**Elastic constant C11, Poisson's ratio and shear modulus across crystals of three elements**

This screening covered 12 crystals of three elements. Their elastic constant C11, Poisson's ratio and shear modulus were computed with PBEsol in the unnamed code and are collected in the table.

| crystal | structure | C11 (GPa) | Poisson's ratio | shear modulus (GPa) |
|---|---|---|---|---|
| W3Mo2C5 | P-6m2 | 715.07 | 0.21 | 286.8 |
| HfSi5N8 | R-3m | 556.03 | 0.21 | 189.9 |
| HfTi2N3 | P-3m1 | 515.78 | 0.23 | 186.6 |
| Si14GeSn | P-42m | 144.72 | 0.23 | 56.5 |
| GaAlSb2 | P3m1 | 96.09 | 0.27 | 29.2 |
| TiAlCu | I4mm | 182.51 | 0.28 | 68.1 |
| GaRh3Ge2 | P6/mmm | 280.53 | 0.29 | 82.4 |
| V2FeW | Heusler | 470.66 | 0.30 | 120.1 |
| Lu3GaO6 | R-3 | 282.85 | 0.32 | 68.9 |
| MgCuP | P6_3/mmc | 198.93 | 0.35 | 31.0 |
| CuAu5Sn6 | P-3m1 | 112.12 | 0.37 | 25.3 |
| Fe2PtSn | F-43m | 186.09 | 0.41 | 32.5 |

There is a general trend for the Poisson's ratio to fall as the shear modulus rises, although it does not hold for every crystal. The trend has exceptions. V2FeW has a higher shear modulus than Si14GeSn (120.1 GPa against 56.5 GPa), yet its Poisson's ratio, 0.30, is higher than that of Si14GeSn, 0.23. Mean Poisson's ratio: 0.34 for the 3 crystals that contain tin, 0.27 for all others.